# Crystals that contain titanium and their bulk modulus and volume per atom

This table collects calculated bulk modulus and volume per atom for 12 crystals that contain titanium, obtained with SevenNet-l3i5 as implemented in SevenNet. Mean atomic masses were obtained from the formulas, not from the calculations.

```
crystal     structure  bulk modulus (GPa)  volume per atom (Å³)  mean atomic mass (u)
Ti2Ga2GeSn       P4mm                84.4                 17.97                 71.09
Y3TiO6             R3               137.6                 13.82                 41.06
HfTiCd2O6          R3               155.2                 12.34                 54.72
TiTaW2Si4        Pmm2               159.8                 15.02                 88.60
Ti3NbSi8         C222               162.3                 14.35                 38.43
TiTaW            Imma               185.0                 17.10                137.55
HfTi2C3          C2/m               236.9                 11.03                 51.71
TiV2MoN4        P-3m1               242.1                  9.52                 37.72
Zr2HfTi2N5       R-3m               243.0                 11.18                 52.67
Ti3CN2           C2/m               258.4                  9.83                 30.60
Ti4VCN4           R3m               279.1                  9.56                 31.04
TiVN2            Pmm2               283.4                  9.23                 31.71
```

For bulk modulus, the extremes are TiVN2 with 283.4 GPa and Ti2Ga2GeSn with 84.4 GPa. There is a tendency for the bulk modulus to be lower where the volume per atom is larger. For TiTaW and Y3TiO6, the tendency is reversed. Although TiTaW has the larger volume per atom (17.10 Å³ against 13.82 Å³), its bulk modulus of 185.0 GPa is higher than that of Y3TiO6, 137.6 GPa. Split by whether they contain nitrogen, the crystals give mean values of bulk modulus of 261.2 GPa for the 5 that do and 160.2 GPa for those that do not.

A calculated result does not mean that a crystal can be made. Some entries here exist only on paper.